The table below summarises the volume per atom and density of 16 elemental crystals. All values were obtained from PBEsol calculations performed in GPAW.

<table>
<tr><th>crystal</th><th>structure</th><th>volume per atom (Å³)</th><th>density (g/cm³)</th></tr>
<tr><td>W</td><td>Pm-3n</td><td>15.93</td><td>19.165</td></tr>
<tr><td>Au</td><td>bcc</td><td>17.36</td><td>18.900</td></tr>
<tr><td>Hg</td><td>I4/mmm</td><td>23.88</td><td>13.949</td></tr>
<tr><td>Hg</td><td>P6/mmm</td><td>24.13</td><td>13.807</td></tr>
<tr><td>Ru</td><td>P6_3/mmc</td><td>13.36</td><td>12.560</td></tr>
<tr><td>Ce</td><td>fcc</td><td>24.14</td><td>9.638</td></tr>
<tr><td>Cd</td><td>fcc</td><td>20.73</td><td>9.004</td></tr>
<tr><td>Cu</td><td>P4_132</td><td>11.74</td><td>8.990</td></tr>
<tr><td>Sn</td><td>I4/mmm</td><td>26.21</td><td>7.552</td></tr>
<tr><td>In</td><td>P6/mmm</td><td>25.95</td><td>7.347</td></tr>
<tr><td>La</td><td>bcc</td><td>34.93</td><td>6.603</td></tr>
<tr><td>Ga</td><td>R-3m</td><td>21.96</td><td>5.271</td></tr>
<tr><td>Ge</td><td>diamond</td><td>22.99</td><td>5.247</td></tr>
<tr><td>Ba</td><td>I4/mmm</td><td>58.57</td><td>3.893</td></tr>
<tr><td>C</td><td>Cmcm</td><td>6.08</td><td>3.281</td></tr>
<tr><td>Al</td><td>R-3m</td><td>23.24</td><td>1.928</td></tr>
</table>

The volume per atom is largest for Ba, at 58.57 Å³, and smallest for C, at 6.08 Å³. The data provide no clear evidence of a correlation between the volume per atom and the density. Density is obtained as the mean atomic mass over the volume per atom. Expressing these in u and Å³ respectively, a factor of 1.6605 converts the quotient to g/cm³.